Using PBEsol as implemented in Quantum ESPRESSO, the electron affinity and band gap were computed for 9 films with (11-20) faces that contain selenium. The table summarizes these values.

```
crystal             crystal structure   film  electron affinity (eV)  band gap (eV)
YHSe(11-20)                     P-6m2  3.8 Å                    4.75           0.87
ZnHgSeS(11-20)                    R3m  8.1 Å                    4.51           1.18
InCuSe2(11-20)                   P3m1  8.1 Å                    4.43           0.69
GeSb2Se4(11-20)                  R-3m  7.7 Å                    4.22           0.56
Zn4CdTe2Se3(11-20)                R3m  8.3 Å                    3.81           1.64
MgCdSe2(11-20)                    R3m  4.3 Å                    3.66           2.43
ZnSe(11-20)                  wurtzite  6.0 Å                    3.60           2.32
MgZn3CdSe5(11-20)                 R3m  4.1 Å                    3.49           2.46
Ca3SeS2(11-20)                  P-6m2  8.0 Å                    2.44           2.20
```

In general, the electron affinity is smaller where the band gap is larger, with some exceptions. Not every pair follows this rule. With 0.87 eV against 0.56 eV, YHSe(11-20) has a larger band gap than GeSb2Se4(11-20), but its electron affinity is larger: 4.75 eV compared with 4.22 eV. The electron affinity ranges from 2.44 eV for Ca3SeS2(11-20) to 4.75 eV for YHSe(11-20).